**Calculated effective electron mass, volume per atom and density for crystals that contain tin**

We calculated effective electron mass, volume per atom and density for 9 crystals that contain tin with PBEsol+U in SIESTA 5.4.2, and the results are collected in the table below.

```json
[
  {"crystal": "NiSnBi2O6 (R3)", "electron mass (mₑ)": 0.756, "volume per atom (Å³)": 13.117, "density (g/cm³)": 8.75},
  {"crystal": "TiSnPb2O6 (R3m)", "electron mass (mₑ)": 0.359, "volume per atom (Å³)": 13.149, "density (g/cm³)": 8.55},
  {"crystal": "TiSnPb2O6 (P4mm)", "electron mass (mₑ)": 0.409, "volume per atom (Å³)": 13.271, "density (g/cm³)": 8.47},
  {"crystal": "Ti2SnPb3O9 (Cmmm)", "electron mass (mₑ)": 0.341, "volume per atom (Å³)": 12.834, "density (g/cm³)": 8.45},
  {"crystal": "Ba2TiSnO6 (P4/mmm)", "electron mass (mₑ)": 0.287, "volume per atom (Å³)": 13.560, "density (g/cm³)": 6.58},
  {"crystal": "Ba2TiSnO6 (Amm2)", "electron mass (mₑ)": 0.318, "volume per atom (Å³)": 13.582, "density (g/cm³)": 6.57},
  {"crystal": "SnSiO4 (Cmmm)", "electron mass (mₑ)": 0.246, "volume per atom (Å³)": 10.076, "density (g/cm³)": 5.79},
  {"crystal": "CaSnO3 (R-3)", "electron mass (mₑ)": 0.365, "volume per atom (Å³)": 13.582, "density (g/cm³)": 5.06},
  {"crystal": "Ca2TiSnO6 (R3)", "electron mass (mₑ)": 0.758, "volume per atom (Å³)": 12.876, "density (g/cm³)": 4.42}
]
```

The density is highest for NiSnBi2O6, at 8.75 g/cm³, and lowest for Ca2TiSnO6, at 4.42 g/cm³. Knowing the effective electron mass of a crystal here tells you little about its density. Look at TiSnPb2O6 (R3m) and CaSnO3: with effective electron mass at 0.359 mₑ and 0.365 mₑ they are close, yet the density is 8.55 g/cm³ for one and 5.06 g/cm³ for the other.